## Record of shear modulus and lattice parameter b for crystals of space group F222

For 7 crystals of space group F222, the shear modulus and lattice parameter b were calculated with r2SCAN using the unnamed plane-wave code. The results are tabulated below.

| crystal | shear modulus (GPa) | b (Å) |
|---|---|---|
| TiVSi4 | 136 | 8.0784 |
| TiTaSi2Ge2 | 117 | 8.4963 |
| HfTiSi4 | 113 | 8.4405 |
| TiMoSi2Ge2 | 110 | 8.5084 |
| HfTiSi2Ge2 | 101 | 8.5896 |
| ZnCdAs4 | 27 | 10.8357 |
| ZnCdSb4 | 19 | 11.9083 |

Crystals with a higher shear modulus mostly had a smaller lattice parameter b. One case ran the other way: TiTaSi2Ge2, with the higher shear modulus (117 GPa against 113 GPa for HfTiSi4), had a lattice parameter b of 8.4963 Å, larger than the 8.4405 Å of HfTiSi4. The highest shear modulus in the table was found for TiVSi4, at 136 GPa. The lowest shear modulus was that of ZnCdSb4, at 19 GPa.